For this report I calculated the volume per atom, maximum zone-centre phonon frequency without LO shift and minimum optical phonon frequency of 11 crystals that contain germanium, using r2SCAN in the unnamed plane-wave code, and the results are gathered in the table below.

| crystal | volume per atom (Å³) | max. phonon at Γ, no LO shift (cm⁻¹) | min. optical phonon at Γ (cm⁻¹) |
|---|---|---|---|
| ZnCu2GeTe4 (I-4) | 27.18 | 214 | 56.78 |
| Ge3As4 (P6_3/m) | 26.97 | 279 | -130.12 |
| GePbP2 (I-42d) | 23.95 | 376 | 47.77 |
| ZrSi5Ge6 (C2) | 22.69 | 394 | 62.15 |
| SrAuGe3 (I4mm) | 21.68 | 220 | 72.81 |
| Au2GeP2 (Cmcm) | 19.88 | 564 | -54.95 |
| ThRu2Ge2 (I4/mmm) | 18.23 | 284 | 87.84 |
| W4Si3Ge5 (Imm2) | 14.44 | 368 | 130.30 |
| TiCo2Ge (Heusler) | 12.22 | 267 | 219.20 |
| GeSn3O8 (Cmmm) | 11.36 | 788 | 125.33 |
| Ti2SiGeO8 (I-4m2) | 10.07 | 980 | 134.33 |

Of the crystals in the table, ZnCu2GeTe4 has the largest volume per atom (27.18 Å³) and Ti2SiGeO8 has the smallest volume per atom (10.07 Å³). There is a general tendency for the minimum optical phonon frequency to be lower where the volume per atom is larger. ZnCu2GeTe4 and Au2GeP2 are a case where the tendency fails, since ZnCu2GeTe4 has the larger volume per atom (27.18 Å³ compared with 19.88 Å³) but a minimum optical phonon frequency that is higher (56.78 cm⁻¹ compared with -54.95 cm⁻¹). Although the volume per atom of ZnCu2GeTe4 (27.18 Å³) is very close to that of Ge3As4 (26.97 Å³), the minimum optical phonon frequency is quite different: 56.78 cm⁻¹ against -130.12 cm⁻¹. It should be pointed out that the negative frequencies in the table are imaginary frequencies written with a minus sign. Their presence means the structure is not stable as it stands.